This table covers 12 crystals of space group P4/mmm that contain copper. Its columns give the Poisson's ratio, longitudinal speed of sound and Young's modulus, computed with PET-OMAD-S using UPET.

```json
[
  {"crystal": "Al2CuRu", "Poisson's ratio": 0.27, "longitudinal speed of sound (km/s)": 6.3, "Young's modulus (GPa)": 218.21},
  {"crystal": "TaCu2Ir", "Poisson's ratio": 0.36, "longitudinal speed of sound (km/s)": 4.6, "Young's modulus (GPa)": 192.16},
  {"crystal": "Ti2CuRu", "Poisson's ratio": 0.32, "longitudinal speed of sound (km/s)": 5.7, "Young's modulus (GPa)": 172.55},
  {"crystal": "CuPt", "Poisson's ratio": 0.36, "longitudinal speed of sound (km/s)": 4.2, "Young's modulus (GPa)": 169.71},
  {"crystal": "MgZnCu6", "Poisson's ratio": 0.32, "longitudinal speed of sound (km/s)": 4.8, "Young's modulus (GPa)": 131.07},
  {"crystal": "Ti2GaCu", "Poisson's ratio": 0.34, "longitudinal speed of sound (km/s)": 5.2, "Young's modulus (GPa)": 115.33},
  {"crystal": "Sc2GaCu", "Poisson's ratio": 0.29, "longitudinal speed of sound (km/s)": 5.1, "Young's modulus (GPa)": 107.46},
  {"crystal": "Y2CuIr", "Poisson's ratio": 0.33, "longitudinal speed of sound (km/s)": 4.1, "Young's modulus (GPa)": 106.93},
  {"crystal": "Al3Cu", "Poisson's ratio": 0.31, "longitudinal speed of sound (km/s)": 5.9, "Young's modulus (GPa)": 101.69},
  {"crystal": "YScCu2", "Poisson's ratio": 0.30, "longitudinal speed of sound (km/s)": 4.7, "Young's modulus (GPa)": 95.37},
  {"crystal": "Ca2CdCuS4", "Poisson's ratio": 0.29, "longitudinal speed of sound (km/s)": 5.4, "Young's modulus (GPa)": 87.00},
  {"crystal": "LiCu", "Poisson's ratio": 0.38, "longitudinal speed of sound (km/s)": 4.0, "Young's modulus (GPa)": 42.57}
]
```

In the table, Al2CuRu has the highest longitudinal speed of sound. That value is 6.3 km/s. At the other end sits LiCu, with 4.0 km/s. Now compare the Poisson's ratio with the longitudinal speed of sound. Crystals whose Poisson's ratio is higher mostly have a lower longitudinal speed of sound. This is a tendency, not a strict rule.

Not every pair follows this. For Ti2CuRu, the Poisson's ratio is 0.32, above the 0.29 of Sc2GaCu. But the longitudinal speed of sound of Ti2CuRu is 5.7 km/s, which is higher than the 5.1 km/s of Sc2GaCu. Ti2GaCu and YScCu2 are another case. Compare the Poisson's ratio first: 0.34 for Ti2GaCu and 0.30 for YScCu2. So Ti2GaCu has the higher Poisson's ratio. Now the longitudinal speed of sound: 5.2 km/s for Ti2GaCu and 4.7 km/s for YScCu2. So the longitudinal speed of sound of Ti2GaCu is higher, which goes against the tendency.